This table holds 10 crystals that contain selenium. The formation energy, mean nearest-neighbour distance and Poisson's ratio shown for each were calculated with LDA in SIESTA 5.4.2.

```
crystal	structure	formation energy (eV/atom)	mean nearest-neighbour distance (Å)	Poisson's ratio
Ga2TeSe	P-6m2	-0.41	2.49	0.26
ZrTeSe	P3m1	-1.16	2.74	0.22
Pb2TeSe	P4/mmm	-0.46	3.13	0.26
HgSe	zinc blende	-0.23	2.64	0.42
AlGaSe3	R32	-0.68	2.51	0.31
ZrSe2	CdI2 type	-1.41	2.67	0.22
Bi2Se3	R-3m	-0.42	2.91	0.26
CaMg3Se4	Pm-3m	-1.52	2.77	0.22
HfTeSe	P3m1	-1.09	2.71	0.22
GaInSe2	R3m	-0.51	2.55	0.27
```

- As a rule, where the Poisson's ratio is higher, the formation energy is higher too.
- Compare AlGaSe3 with Ga2TeSe: with Poisson's ratio values of 0.31 and 0.26, the Poisson's ratio of AlGaSe3 is higher. Its formation energy, however, is lower, at -0.68 eV/atom against -0.41 eV/atom.
- No crystal in the table has a formation energy above that of HgSe (-0.23 eV/atom) or below that of CaMg3Se4 (-1.52 eV/atom).